For 10 films with (11-20) faces, the mean nearest-neighbour distance and surface energy were calculated with MACE-MPA-0 using MACE and are given below.

```
crystal         crystal structure   film  mean nearest-neighbour distance (Å)  surface energy (J/m²)
MgSiO3(11-20)                 R-3  4.8 Å                                 1.78                  1.145
AlGaO3(11-20)                 R3c  9.7 Å                                 1.86                  1.565
LaYO3(11-20)                P-3m1  3.8 Å                                 2.21                  0.944
NiRuSi4(11-20)               R-3m  7.7 Å                                 2.34                  1.216
AlSb(11-20)              wurtzite  6.5 Å                                 2.65                  0.427
Cs2O(11-20)                  R-3m  8.5 Å                                 2.68                  0.150
ZnSnSb2(11-20)                R3m  8.9 Å                                 2.72                  0.340
In2SbAs(11-20)               R-3m  4.1 Å                                 2.73                  0.289
K3BrCl2(11-20)              P-6m2  8.9 Å                                 3.06                  0.250
CaEu(11-20)               WC type  7.8 Å                                 3.90                  0.427
```

Crystals with a larger mean nearest-neighbour distance mostly have a lower surface energy. The tendency fails for CaEu(11-20) and Cs2O(11-20). Although CaEu(11-20) has the larger mean nearest-neighbour distance, 3.90 Å against 2.68 Å, its surface energy of 0.427 J/m² is higher than the 0.150 J/m² of Cs2O(11-20). Of the crystals listed, AlGaO3(11-20) has the highest surface energy (1.565 J/m²) and Cs2O(11-20) the lowest (0.150 J/m²).